## Crystals of space group C2/m: maximum atomic spin moments

Using the unnamed code with HSE06, the maximum atomic spin moments were calculated for 14 crystals of space group C2/m, and the results are collected in the table below. The crystal structures used here had been relaxed beforehand with a different method, PBE. The mean atomic mass is included for comparison. It is found from the formula rather than from the calculations.

| crystal | mean atomic mass (u) | max. spin moment of an atom (μB) |
|---|---|---|
| MnGa2FeF10 | 31 | 4.16 |
| Cr3Te4 | 95 | 3.64 |
| Cr2FeAuO4 | 53 | 3.02 |
| MnNiPd2O4 | 49 | 2.84 |
| Na2CoRuO4 | 34 | 2.67 |
| KCrO2 | 31 | 2.52 |
| NaCrO2 | 27 | 2.49 |
| LiCrO2 | 23 | 2.45 |
| FeSi | 42 | 2.41 |
| Nb4VN5 | 49 | 1.73 |
| La4NiPdO8 | 61 | 1.67 |
| FeNiPd2O4 | 49 | 1.34 |
| Cu2P2O7 | 27 | 0.79 |
| Cd3CuO4 | 58 | 0.76 |

Of the crystals in the table, MnGa2FeF10 has the largest maximum atomic spin moment, at 4.16 μB, and Cd3CuO4 has the smallest maximum atomic spin moment, at 0.76 μB. For this set of crystals, the mean atomic mass does not follow the maximum atomic spin moment in any obvious way. For the crystals that contain oxygen, 10 in total, the mean maximum atomic spin moment is 2.06 μB. For the rest it is 2.99 μB. The series LiCrO2 2.45 μB, NaCrO2 2.49 μB, KCrO2 2.52 μB changes only one element, which moves down a group of the periodic table. The maximum atomic spin moment increases at each step.